# Point defects in crystals that contain aluminium: maximum shift of a host atom, maximum gap near the Fermi level and defect formation energy

The table below lists maximum shift of a host atom, maximum gap near the Fermi level and defect formation energy for 15 point defects in crystals that contain aluminium. All values were calculated with PBE in VASP 6.6.1.

| crystal | crystal structure | defect | max. shift of a host atom (Å) | max. gap near the Fermi level (eV) | defect formation energy (eV) |
|---|---|---|---|---|---|
| LaYAl2O6 | R32 | La vacancy, cell of 39 atoms | 0.095 | 4.575 | 12.40 |
| Al3GaO6 | R-3 | Ga vacancy, cell of 39 atoms | 0.131 | 4.304 | 8.59 |
| Ca4Al6O13 | I-43m | O vacancy (4-fold site), cell of 45 atoms | 0.131 | 2.716 | 5.89 |
| YAl3Ga2N6 | Cm | Ga-on-Al antisite (site 1 of 3), cell of 36 atoms | 0.061 | 2.289 | 1.91 |
| GaAlN2 | P-4m2 | N vacancy, cell of 31 atoms | 0.104 | 2.267 | 4.52 |
| AlInO3 | R3m | In vacancy, cell of 34 atoms | 0.302 | 1.940 | 7.51 |
| MgZnAl4O8 | Cm | O vacancy (site 1 of 8), cell of 27 atoms | 0.167 | 1.845 | 6.31 |
| ScAlN2 | P-4m2 | Sc vacancy, cell of 31 atoms | 0.238 | 1.588 | 8.47 |
| AlGaIn2O6 | P-6m2 | Ga-on-In antisite, cell of 30 atoms | 0.131 | 1.529 | -0.36 |
| Al8As5P3 | Cm | As-on-P antisite (site 2 of 3), cell of 32 atoms | 0.071 | 1.394 | 0.25 |
| ScAlIn4N6 | Cm | Al-on-In antisite (site 3 of 4), cell of 36 atoms | 0.236 | 0.815 | -2.55 |
| Al3Ga2InAs6 | Cm | O interstitial, cell of 25 atoms | 0.473 | 0.712 | -1.64 |
| AlGa4P5 | Imm2 | P vacancy (next to 2 Al and 2 Ga), cell of 29 atoms | 0.238 | 0.621 | 3.79 |
| Sc2AlN3 | I4/mmm | Al-on-Sc antisite, cell of 30 atoms | 0.082 | 0.484 | 1.62 |
| AlSb | Cmc2_1 | Sb interstitial, +1.2% biaxial strain in the (11-20) plane, cell of 33 atoms | 1.611 | 0.384 | 2.64 |

Crystals with a higher defect formation energy mostly have a larger maximum gap near the Fermi level as well. An exception: the Sc vacancy in ScAlN2 has a higher defect formation energy than the Ga-on-Al antisite in YAl3Ga2N6 (8.47 eV, 1.91 eV), but a smaller maximum gap near the Fermi level (1.588 eV, 2.289 eV). The maximum gap near the Fermi level ranges from 0.384 eV for the Sb interstitial in AlSb to 4.575 eV for the La vacancy in LaYAl2O6.